Crystals that contain germanium: mean nearest-neighbour distance and density

Using VASP at the PBEsol level, we obtained the mean nearest-neighbour distance and density of 9 crystals that contain germanium, as listed below. Unlike the other columns, the mean atomic mass is obtained from the formula rather than from the calculations.

```
crystal,structure,mean atomic mass (u),mean nearest-neighbour distance (Å),density (g/cm³)
MgGeSbAs,Ama2,73,2.535,4.362
CdCu2GeS4,Aem2,55,2.294,4.703
HfSi3Ge2N8,Pm,37,1.775,5.116
GeSn2,I-4m2,103,2.697,5.564
Ge5Te2Se3,R-3m,86,2.825,6.135
TiNi8Si6Ge,R3,47,2.341,6.771
CdNiGe8,C222,75,2.498,6.925
La2MoGeN4,P-6m2,63,2.325,7.537
ZnTlGe,P6_3mc,114,2.603,7.716
```

The mean nearest-neighbour distance ranges from 1.775 Å for HfSi3Ge2N8 to 2.825 Å for Ge5Te2Se3. With few exceptions, the mean nearest-neighbour distance is larger where the mean atomic mass is higher. Exceptions do occur. ZnTlGe has a higher mean atomic mass than Ge5Te2Se3 (114 u against 86 u), yet its mean nearest-neighbour distance is smaller (2.603 Å against 2.825 Å).